Below are band gaps of 11 crystals of space group Cm, calculated with vdW-DF-cx using SIESTA 5.4.2. The calculations start from structures already relaxed with r2SCAN+D3(BJ). The mean atomic mass is not a calculated result. It follows from the formula.

| crystal | band gap (eV) | mean atomic mass (u) |
|---|---|---|
| Re4Se5S3 | 0.000 | 102.99 |
| Pt4Te3Se4S | 0.000 | 125.92 |
| Ta4Se5S3 | 0.000 | 101.24 |
| Pt8Te3Se5 | 0.000 | 146.14 |
| TaW3Se3S5 | 0.000 | 94.14 |
| BiSb5Te9 | 0.233 | 131.08 |
| In6Se5S | 0.452 | 92.99 |
| HfSn2SeS5 | 0.552 | 72.80 |
| Hf4Se3S5 | 0.755 | 92.60 |
| WMoSeS3 | 0.841 | 75.82 |
| Mo4Se5S3 | 0.886 | 72.90 |

For the 3 entries that contain tellurium, the mean band gap comes to 0.078 eV, while the rest come to 0.436 eV. Crystals with a larger band gap mostly have a lower mean atomic mass. BiSb5Te9 and Ta4Se5S3 go against this: BiSb5Te9 has the larger band gap of the two (0.233 eV against 0.000 eV), yet its mean atomic mass is higher, 131.08 u against 101.24 u.